Calculations with r2SCAN in GPAW 26.7.0 gave the band gaps listed here for 15 crystals of four elements. Structural relaxation had been done separately, with PBE. The mean atomic mass followed directly from the chemical formula.

| crystal | mean atomic mass (u) | band gap (eV) |
|---|---|---|
| SrYGaO4 (I4mm) | 44 | 4.30 |
| HfSi2SnO8 (I-4m2) | 40 | 3.33 |
| Ba2ScNbO6 (Fm-3m) | 51 | 3.15 |
| YSc2BiO6 (P-3m1) | 48 | 1.73 |
| Al2GaInP4 (Pm) | 45 | 1.63 |
| CaMgRh4O8 (F-43m) | 43 | 1.45 |
| ZnGaS2Cl (P2/m) | 47 | 1.27 |
| Ba2NaLiP2 (P-62m) | 61 | 1.15 |
| AlInSbP (Pmm2) | 74 | 0.52 |
| FeCu2SnS4 (I-42m) | 54 | 0.00 |
| TaNbVSi6 (P2) | 55 | 0.00 |
| GaCu2IN2 (I-4m2) | 59 | 0.00 |
| SrLi2HfGe2 (P-62m) | 71 | 0.00 |
| CaFeCoBi2 (I-4m2) | 115 | 0.00 |
| CoCuRePb (F-43m) | 129 | 0.00 |

As a tendency, crystals with a higher mean atomic mass showed a smaller band gap. This did not hold for AlInSbP and FeCu2SnS4. AlInSbP had a higher mean atomic mass (74 u, against 54 u for FeCu2SnS4), and yet its band gap was larger: 0.52 eV against 0.00 eV. For the crystals that contain oxygen, 5 in all, the mean band gap came to 2.79 eV. The others averaged 0.46 eV.

Whether all of these crystals can be made was not settled by the calculations, and some are known only on paper.